Crystals of space group P-3m1 compared by minimum optical phonon frequency, elastic constant C33 and elastic constant C44

The table lists minimum optical phonon frequency, elastic constant C33 and elastic constant C44 for 12 crystals of space group P-3m1, calculated with MACE-MPA-0 in MACE. The mean atomic mass is taken from the formula, not computed.

| crystal | min. optical phonon at Γ (cm⁻¹) | C33 (GPa) | mean atomic mass (u) | C44 (GPa) |
|---|---|---|---|---|
| Mg3Te2S | 56.86 | 93 | 60.03 | 29.4 |
| ZnPb2S3 | -133.84 | 100 | 95.99 | 27.6 |
| MgZn2P2 | 94.49 | 112 | 43.40 | 22.9 |
| Mg2PbS3 | 61.45 | 117 | 58.66 | 41.6 |
| ScIn2BiO6 | -70.26 | 184 | 57.96 | 59.9 |
| Ni3AuSn2 | 65.69 | 198 | 101.74 | 25.0 |
| LuInCu2O4 | 33.17 | 271 | 60.11 | 17.9 |
| YbLuAl2O6 | 66.51 | 298 | 49.80 | 80.5 |
| VMnP2 | 228.09 | 333 | 41.96 | 203.5 |
| CdCu2SiO4 | 48.52 | 340 | 41.45 | 26.3 |
| AlGaAg2O4 | 54.04 | 439 | 47.06 | 29.2 |
| Ti2NbCN2 | 120.16 | 465 | 38.11 | 204.8 |

- The elastic constant C33 is highest for Ti2NbCN2 (465 GPa) and lowest for Mg3Te2S (93 GPa).
- Sorting by mean atomic mass roughly reverses the order by elastic constant C33, with lower elastic constants C33 mostly among crystals of higher mean atomic mass.
- The tendency fails for LuInCu2O4 compared with MgZn2P2. Its mean atomic mass is higher (60.11 u against 43.40 u), but its elastic constant C33 is higher (271 GPa against 112 GPa).
- Compared with Mg3Te2S, Ni3AuSn2 too combines a higher mean atomic mass (101.74 u against 60.03 u) with a higher elastic constant C33 (198 GPa against 93 GPa).
- Averaged over the 3 crystals that contain sulfur, the elastic constant C33 is 103 GPa, against 293 GPa for the rest.
- For Mg3Te2S, the mean atomic mass is 60.03 u and the elastic constant C33 is 93 GPa. For LuInCu2O4, they are 60.11 u and 271 GPa. The mean atomic masses nearly agree, while the elastic constants C33 do not.

Negative entries in the phonon table mark imaginary frequencies. They show that the structure is not stable as given.